# A look at bulk modulus, Young's modulus and band gap in crystals of space group I-42m

Here are 9 crystals of space group I-42m, each with its bulk modulus, Young's modulus and band gap. The numbers come from calculations with PBEsol, run in the unnamed code.

| crystal | bulk modulus (GPa) | Young's modulus (GPa) | band gap (eV) |
|---|---|---|---|
| BeAl2SiN4 | 210 | 337 | 3.3 |
| Ta3NbGa4O16 | 183 | 145 | 2.1 |
| GaCu2BS4 | 106 | 122 | 0.7 |
| BeAl2SiP4 | 91 | 137 | 1.2 |
| Ba6AlGaO10 | 77 | 93 | 0.0 |
| BeAl2SiAs4 | 76 | 116 | 1.1 |
| Cu2HgSiSe4 | 69 | 67 | 0.0 |
| AlCu2AgTe4 | 58 | 26 | 0.0 |
| Au2HgSiTe4 | 55 | 43 | 0.0 |

Moving one element down its group yields the series BeAl2SiN4 3.3 eV, BeAl2SiP4 1.2 eV, BeAl2SiAs4 1.1 eV. The band gap goes down every time. Look down the table, and a pattern appears. A higher Young's modulus generally goes with a larger band gap. GaCu2BS4 and BeAl2SiAs4 break the pattern. The Young's modulus of GaCu2BS4, 122 GPa, is higher than the 116 GPa of BeAl2SiAs4. Even so, its band gap is smaller: 0.7 eV against 1.1 eV. Among the crystals, 3 contain beryllium. Their mean band gap is 1.9 eV, compared with 0.5 eV for the others.